# Films that contain vanadium: electron affinity, ionisation energy, surface energy and minimum direct gap

The electron affinity, ionisation energy, surface energy and minimum direct gap of 7 films that contain vanadium in this table come from PBEsol calculations in the unnamed code.

```
crystal      crystal structure    film  electron affinity (eV)  ionisation energy (eV)  surface energy (J/m²)  minimum direct gap (eV)
Na3VO4(100)              I-42m   5.0 Å                    1.78                     4.6                   0.69                    2.832
Ca2VN3(001)               C2/c  11.5 Å                    2.93                     4.5                   1.15                    1.602
YVO4(101)               I4_1/a   4.6 Å                    3.55                     7.0                   0.72                    3.574
VTlO3(010)                Pbcm  16.4 Å                    4.26                     6.9                   0.23                    2.686
NbVO5(010)                  Cm   9.2 Å                    5.02                     6.7                   0.64                    1.790
ScVO4(001)              I4_1/a  10.6 Å                    5.32                     7.7                   0.63                    2.423
V2O5(100)                 Pmmn   7.1 Å                    5.64                     7.6                   0.46                    2.095
```

A lower surface energy is mostly found in crystals whose electron affinity is larger. Compare ScVO4(001) and VTlO3(010): the electron affinity is larger for ScVO4(001) (5.32 eV, against 4.26 eV), but the surface energy is higher (0.63 J/m², against 0.23 J/m²).